This table gives calculated density, shear modulus and mean nearest-neighbour distance for 20 crystals that contain lithium. All values come from SevenNet-0 calculations that we run in SevenNet.

| crystal | density (g/cm³) | shear modulus (GPa) | mean nearest-neighbour distance (Å) |
|---|---|---|---|
| LiTaO3 (R3c) | 7.197 | 71.96 | 1.958 |
| LiTaO3 (R-3c) | 7.149 | 87.12 | 2.000 |
| NaLiTa2O6 (Pmm2) | 6.384 | 71.50 | 2.014 |
| Li2PtC2 (P-3m1) | 5.412 | 23.44 | 1.860 |
| Li3Co2AgO6 (C2/m) | 4.870 | 28.35 | 1.942 |
| Li2Ag2SO (Immm) | 4.260 | 12.39 | 2.124 |
| Li4TaAlO6 (Amm2) | 4.205 | 44.13 | 1.887 |
| LiGaSe2 (I-42d) | 4.016 | 14.71 | 2.481 |
| Li2SnF6 (P-31m) | 4.008 | 33.52 | 2.022 |
| Li3ZnSn (R3m) | 4.003 | 8.94 | 2.745 |
| Li4Ag4S3O (Imm2) | 3.828 | 8.32 | 2.229 |
| Li2Ga4CuAgS8 (Amm2) | 3.676 | 22.94 | 2.342 |
| Ba2Ca2Li3MgZn4 (Pm) | 3.470 | 6.98 | 3.014 |
| Li2VFeS4 (C2/m) | 3.454 | 21.48 | 2.388 |
| BaCaLi2Zn2 (Amm2) | 3.430 | 6.78 | 2.995 |
| Li2MgAg (P4/mmm) | 3.346 | 9.45 | 2.877 |
| Li4NiF7 (F-43m) | 2.409 | 11.16 | 1.880 |
| Li8SeS3O16 (P1) | 2.278 | 16.41 | 1.657 |
| Ca4Li5Al3 (P2/m) | 1.573 | 12.21 | 3.028 |
| Li2F (CdI2 type) | 1.409 | 10.68 | 2.073 |

Most crystals follow one pattern here: the higher the shear modulus, the higher the density. The trend breaks for Li8SeS3O16 and Li3ZnSn. Although the shear modulus of Li8SeS3O16 is higher (16.41 GPa, compared with 8.94 GPa for Li3ZnSn), the density of Li8SeS3O16 is lower (2.278 g/cm³, compared with 4.003 g/cm³).

Taking the 4 crystals that contain tantalum as one group, we obtain a mean shear modulus of 68.68 GPa. The other crystals give 15.49 GPa. At 87.12 GPa, the shear modulus of LiTaO3 (R-3c) is the highest shear modulus in the table. The lowest shear modulus belongs to BaCaLi2Zn2, with 6.78 GPa.